## Results for silver-doped crystals: distance to the site's neighbours and substitution energy

The table below lists the distance to the site's neighbours and substitution energy I have calculated so far for 15 silver-doped crystals, using PBEsol in VASP 6.6.1.

```
crystal	crystal structure	defect	mean distance to neighbours (Å)	substitution energy (eV)
MgAuPd6	P4/mmm	Ag-doped, cell of 32 atoms	2.794	0.044
Al2Cu	CdI2 type	Ag-doped, cell of 27 atoms	2.751	0.229
AlCu	R-3m	Ag-doped, cell of 32 atoms	2.729	0.232
GaCuSe2	I-42d	Ag-doped, cell of 32 atoms	2.552	0.321
CuS	P4_2/mmc	Ag-doped, cell of 32 atoms	2.456	0.334
CuInS2	I-42d	Ag-doped, cell of 32 atoms	2.478	0.416
Cu	fcc	Ag-doped, cell of 27 atoms	2.579	0.453
RbCuO	I4/mmm	Ag-doped, cell of 36 atoms	2.047	0.548
SrMg2Sb2	P-3m1	Ag-doped, cell of 30 atoms	2.864	1.290
Mg3AsP	Pmm2	Ag-doped, cell of 30 atoms	2.686	1.520
Na2SO4	Fddd	Ag-doped, cell of 28 atoms	2.482	3.550
MgZnO2	P3m1	Ag-doped, cell of 32 atoms	2.181	3.897
GeSnO4	P-42_1m	Ag-doped, cell of 24 atoms	2.065	6.205
HfSiO4	Cmmm	Ag-doped, cell of 24 atoms	2.125	8.289
TiSiO4	Cmmm	Ag-doped, cell of 24 atoms	2.043	9.222
```

Of the crystals in the table, Ag-doped SrMg2Sb2 has the largest distance to the site's neighbours (2.864 Å) and Ag-doped TiSiO4 the smallest distance to the site's neighbours (2.043 Å). As far as I can see, the distance to the site's neighbours tends to run against the substitution energy: where the substitution energy is higher, the distance to the site's neighbours is usually smaller.

The trend fails for Ag-doped SrMg2Sb2 and Ag-doped GaCuSe2. Ag-doped SrMg2Sb2 leads in substitution energy, 1.290 eV to 0.321 eV, and yet its distance to the site's neighbours of 2.864 Å is larger than the 2.552 Å of Ag-doped GaCuSe2. I see a further case with Ag-doped Mg3AsP and Ag-doped CuS: Ag-doped Mg3AsP has the higher substitution energy (1.520 eV, compared with 0.334 eV for Ag-doped CuS), but its distance to the site's neighbours is larger, at 2.686 Å against 2.456 Å.

The defects are neutral, and their energies are for atoms exchanged with the pure elements.